## Distance to the site's neighbours, change in volume per atom and density of states near the Fermi level, computed for point defects in crystals that contain aluminium

Below you'll find the distance to the site's neighbours, change in volume per atom and density of states near the Fermi level of 10 point defects in crystals that contain aluminium. Everything was calculated in GPAW at the WC level.

| crystal | crystal structure | defect | mean distance to neighbours (Å) | change in volume (%) | DOS within 0.4 eV of the Fermi level (states/eV per atom) |
|---|---|---|---|---|---|
| AlInAs2 | P-3m1 | 25% Sn | 3.0766 | 6.7 | 0.35 |
| MgAl | P2/m | 16.7% Li | 3.0642 | −3.1 | 0.40 |
| Nb2AlC | P6_3/mmc | 25% Sn | 3.0471 | 2.2 | 0.42 |
| Al5Ni | C2/m | 20% Ge, +4.5% biaxial strain in the (001) plane | 2.8279 | 0.5 | 0.43 |
| Al6Ni3PtRu2 | P4/mmm | 16.7% Ge | 2.8043 | 1.3 | 0.43 |
| Al2Cu | I4/mcm | 25% V | 2.5775 | 3.0 | 0.52 |
| Nb2AlCu | Pmmm | 25% Zn, +1% biaxial strain in the (001) plane | 2.8203 | 0.9 | 0.61 |
| YAlIr | Imma | 25% Zn | 2.6686 | −0.6 | 0.61 |
| Cr2AlC | P6_3/mmc | 25% V | 2.0007 | 2.1 | 0.79 |
| ZrAlCu | Imma | 25% Hf | 3.0363 | −0.5 | 0.94 |

The range of distance to the site's neighbours runs from 2.0007 Å for Cr2AlC with 25% V up to 3.0766 Å for AlInAs2 with 25% Sn. Crystals with a larger distance to the site's neighbours mostly have a lower density of states near the Fermi level. One exception is ZrAlCu with 25% Hf against Al2Cu with 25% V: ZrAlCu with 25% Hf has the larger distance to the site's neighbours (3.0363 Å versus 2.5775 Å), but its density of states near the Fermi level is higher, 0.94 states/eV per atom versus 0.52 states/eV per atom. With distance to the site's neighbours at 3.0766 Å and 3.0363 Å, AlInAs2 with 25% Sn and ZrAlCu with 25% Hf are practically twins there, but not in density of states near the Fermi level, where they have 0.35 states/eV per atom and 0.94 states/eV per atom.